### Point defects in crystals that contain silicon: computed distance to the site's neighbours and change in volume per atom

The following distance to the site's neighbours and change in volume per atom of 20 point defects in crystals that contain silicon were calculated with MACE at the MACE-MPA-0 level.

| crystal | crystal structure | defect | mean distance to neighbours (Å) | change in volume (%) |
|---|---|---|---|---|
| LiSiBO4 | I-4 | Sn-doped, cell of 35 atoms | 1.98 | 8.15 |
| Si5GeN8 | I-4 | 10% In | 2.12 | 4.43 |
| TiSi | Cmmm | In-doped, +0.8% biaxial strain in the (010) plane, cell of 32 atoms | 2.85 | 2.61 |
| CoNiSi4 | P4/mmm | Pt-doped, cell of 24 atoms | 2.48 | 2.49 |
| SiGe2Sn | Pm | Sb-doped, cell of 24 atoms | 2.73 | 2.02 |
| Si3Ge3N8 | R-3m | C-doped, cell of 28 atoms | 1.91 | 1.22 |
| Si5SnC6 | Cm | Bi-doped, cell of 48 atoms | 2.23 | 1.00 |
| Si3Ge2 | Cm | Al-doped, cell of 30 atoms | 2.46 | 0.87 |
| Ti3NbSi8 | Amm2 | 6.25% As | 2.64 | 0.83 |
| Mg4TiSiO8 | P3m1 | 6.25% F | 2.06 | 0.77 |
| CoNiPt2Si2 | R3m | 12.5% Zn | 2.48 | 0.71 |
| WSi2 | I4/mmm | Ge-doped, cell of 27 atoms | 2.65 | 0.64 |
| SiGe | P2_1 | Ga-doped, cell of 32 atoms | 2.44 | 0.56 |
| ZnAl6SiN8 | Pm | C-doped, cell of 32 atoms | 1.92 | 0.53 |
| SiGe6 | R3m | As-doped, cell of 42 atoms | 2.52 | 0.19 |
| Si7Ge | R-3m | 25% As, +0.8% biaxial strain in the (0001) plane | 2.60 | 0.13 |
| SrAuSi3 | I4mm | Ag-doped, cell of 25 atoms | 2.57 | 0.13 |
| Co2NiSi6 | P-3m1 | Fe-doped, cell of 36 atoms | 2.33 | 0.04 |
| NiSi2 | fluorite | Be-doped, cell of 24 atoms | 2.33 | -0.24 |
| TaIrSi | Pnma | Fe-doped, cell of 24 atoms | 2.34 | -1.19 |

The distance to the site's neighbours of In-doped TiSi, 2.85 Å, is the largest distance to the site's neighbours listed, while that of C-doped Si3Ge3N8, 1.91 Å, is the smallest distance to the site's neighbours. Sorting by change in volume per atom does not bring the distances to the site's neighbours into any clear order. The mean distance to the site's neighbours is 1.98 Å for the 3 crystals that contain nitrogen and 2.45 Å for all others.